### Grüneisen parameter, longitudinal speed of sound and heat capacity at 300 K across crystals that contain gold

10 crystals that contain gold listed. Their Grüneisen parameter, longitudinal speed of sound and heat capacity at 300 K were calculated with PET-OMAD-S, run in UPET.

```json
[
  {"crystal": "GaAuO2 (P6_3/mmc)", "Grüneisen parameter at 300 K": 1.40, "longitudinal speed of sound (km/s)": 4.89, "isobaric heat capacity at 300 K (J/(K·mol of atoms))": 20.2},
  {"crystal": "ScAuSi (half-Heusler)", "Grüneisen parameter at 300 K": 1.65, "longitudinal speed of sound (km/s)": 4.82, "isobaric heat capacity at 300 K (J/(K·mol of atoms))": 23.1},
  {"crystal": "MgScAu2 (Heusler)", "Grüneisen parameter at 300 K": 2.16, "longitudinal speed of sound (km/s)": 3.77, "isobaric heat capacity at 300 K (J/(K·mol of atoms))": 24.5},
  {"crystal": "Mg4AgAu3Sb4 (P-43m)", "Grüneisen parameter at 300 K": 2.07, "longitudinal speed of sound (km/s)": 3.47, "isobaric heat capacity at 300 K (J/(K·mol of atoms))": 24.8},
  {"crystal": "LuAuSn (half-Heusler)", "Grüneisen parameter at 300 K": 2.11, "longitudinal speed of sound (km/s)": 3.51, "isobaric heat capacity at 300 K (J/(K·mol of atoms))": 25.0},
  {"crystal": "CuAu (P4/mmm)", "Grüneisen parameter at 300 K": 2.77, "longitudinal speed of sound (km/s)": 3.70, "isobaric heat capacity at 300 K (J/(K·mol of atoms))": 25.2},
  {"crystal": "Y2AgAu (Heusler)", "Grüneisen parameter at 300 K": 2.07, "longitudinal speed of sound (km/s)": 3.69, "isobaric heat capacity at 300 K (J/(K·mol of atoms))": 25.2},
  {"crystal": "CaAuAs (half-Heusler)", "Grüneisen parameter at 300 K": 2.84, "longitudinal speed of sound (km/s)": 3.41, "isobaric heat capacity at 300 K (J/(K·mol of atoms))": 25.5},
  {"crystal": "In2Au (antifluorite)", "Grüneisen parameter at 300 K": 2.41, "longitudinal speed of sound (km/s)": 2.95, "isobaric heat capacity at 300 K (J/(K·mol of atoms))": 25.6},
  {"crystal": "Na2AuSn (F-43m)", "Grüneisen parameter at 300 K": 2.50, "longitudinal speed of sound (km/s)": 3.02, "isobaric heat capacity at 300 K (J/(K·mol of atoms))": 26.0}
]
```

- GaAuO2 has the highest longitudinal speed of sound in the table, 4.89 km/s. In2Au has the lowest, 2.95 km/s.
- As longitudinal speed of sound goes up, heat capacity at 300 K mostly goes down. A few rows do not fit.
- CuAu and Mg4AgAu3Sb4 go against this. Longitudinal speed of sound: 3.70 km/s for CuAu, 3.47 km/s for Mg4AgAu3Sb4. Heat capacity at 300 K: 25.2 J/(K·mol of atoms) for CuAu, 24.8 J/(K·mol of atoms) for Mg4AgAu3Sb4. So CuAu has the higher longitudinal speed of sound but the higher heat capacity at 300 K.